## Crystals of three elements: volume per atom and minimum optical phonon frequency

The table lists the calculated volume per atom and minimum optical phonon frequency of 20 crystals of three elements, obtained with PBEsol in Quantum ESPRESSO 7.5.

```
crystal	volume per atom (Å³)	min. optical phonon at Γ (cm⁻¹)
B4SbAs3 (Cm)	14.7	114.31
MgPbSe2 (R-3m)	24.3	66.71
In2AsN (P-4m2)	21.2	71.06
CsKSe (half-Heusler)	42.5	84.62
Sr2CaO3 (P-3m1)	15.6	98.90
SrAl2H2 (P-3m1)	15.9	149.03
Sc2CdO4 (spinel)	12.8	123.36
NaZnF3 (cubic perovskite)	12.7	-82.77
SiSn3C4 (P-43m)	14.3	139.14
NiRuSi2 (P2_1)	11.9	141.76
GaAsO3 (R3m)	12.4	189.11
CaCd2Sb2 (P-3m1)	27.8	45.19
ZnIn2Se4 (I-4)	26.4	64.89
Mg3BN3 (P4/mmm)	10.7	144.80
K2IBr (P4/mmm)	38.9	32.67
InAu2N (P4/mmm)	22.2	-245.84
Mg2CdS3 (I-4m2)	23.3	67.53
Mg3ZnO4 (P4/mmm)	9.5	143.36
Rb2PtCl6 (Fm-3m)	26.8	45.33
MgZnO2 (Cm)	11.8	105.70
```

- CsKSe has the largest volume per atom in the table, at 42.5 Å³, and Mg3ZnO4 the smallest, at 9.5 Å³.
- In most cases the minimum optical phonon frequency is lower where the volume per atom is larger.
- The tendency does not hold for CsKSe and NaZnF3: the volume per atom of CsKSe is larger (42.5 Å³ against 12.7 Å³), while its minimum optical phonon frequency is higher (84.62 cm⁻¹ against -82.77 cm⁻¹).
- The 3 crystals that contain selenium have a mean volume per atom of 31.1 Å³, the others one of 17.8 Å³.
- The volume per atom of Sc2CdO4 (12.8 Å³) is close to that of NaZnF3 (12.7 Å³), while the minimum optical phonon frequency is 123.36 cm⁻¹ and -82.77 cm⁻¹ respectively.

Imaginary phonon frequencies are listed in the table as negative values. Their presence shows that the structure is unstable in the given form.